The table lists the calculated elastic constant C12 and elastic constant C33 of 8 crystals of space group P6_3/mmc, obtained with PET-OMat-S in UPET. Mean atomic masses are obtained from the formulas alone and are not results of the calculations.

```
crystal,C12 (GPa),C33 (GPa),mean atomic mass (u)
Nb2CrCo3,133.09,357.23,69.10
Nb2GaC,96.09,260.81,66.89
ScTl3C3,85.18,99.00,99.16
ScGa3C3,92.53,227.02,41.45
ScIn3C3,98.89,155.01,60.78
Ga2CS,77.27,255.87,45.88
Zr2RuC,106.37,329.16,73.88
Hf4VN3,138.89,283.07,100.87
```

Among these crystals, Hf4VN3 has the highest elastic constant C12, at 138.89 GPa, and Ga2CS the lowest elastic constant C12, at 77.27 GPa. As a tendency, a higher elastic constant C12 is found together with a higher elastic constant C33. One exception is Ga2CS, whose elastic constant C33 (255.87 GPa) is higher than that of ScIn3C3 (155.01 GPa) while its elastic constant C12 (77.27 GPa) is lower than that of ScIn3C3 (98.89 GPa). For ScGa3C3 92.53 GPa, ScIn3C3 98.89 GPa, ScTl3C3 85.18 GPa, where only one element changes down a group, the elastic constant C12 rises at some steps and falls at others.